# Summary of density of states near the Fermi level and volume per atom for crystals of space group P-6m2

The following table gives the density of states near the Fermi level and volume per atom of 9 crystals of space group P-6m2, as calculated in VASP with LDA. No calculation was needed for the mean atomic mass, since it follows from the formula.

```
crystal     mean atomic mass (u)  DOS within 0.2 eV of the Fermi level (states/eV per atom)  volume per atom (Å³)
CoPdRu2Si2                    71                                                       1.02                  12.4
NbCu2BrN2                     55                                                       0.71                  12.5
TiPdRu2Si2                    69                                                       0.93                  13.4
Hf2Be2AlSb                    87                                                       0.17                  15.7
ScTi6Nb                       53                                                       1.12                  16.9
ReMoTe2S2                    100                                                       0.43                  19.7
La2NiSi3                      70                                                       0.73                  19.9
Cd3BiAs2P                    104                                                       0.21                  28.9
Cd3BiSbAs2                   117                                                       0.24                  32.3
```

In most cases, a higher mean atomic mass goes together with a lower density of states near the Fermi level. One exception: CoPdRu2Si2 has a higher mean atomic mass than NbCu2BrN2 (71 u against 55 u), while the density of states near the Fermi level of CoPdRu2Si2 is higher (1.02 states/eV per atom against 0.71 states/eV per atom). The highest density of states near the Fermi level in the table belongs to ScTi6Nb (1.12 states/eV per atom), and the lowest belongs to Hf2Be2AlSb (0.17 states/eV per atom). The 3 crystals that contain silicon have a mean density of states near the Fermi level of 0.89 states/eV per atom. For the others, the mean is 0.48 states/eV per atom.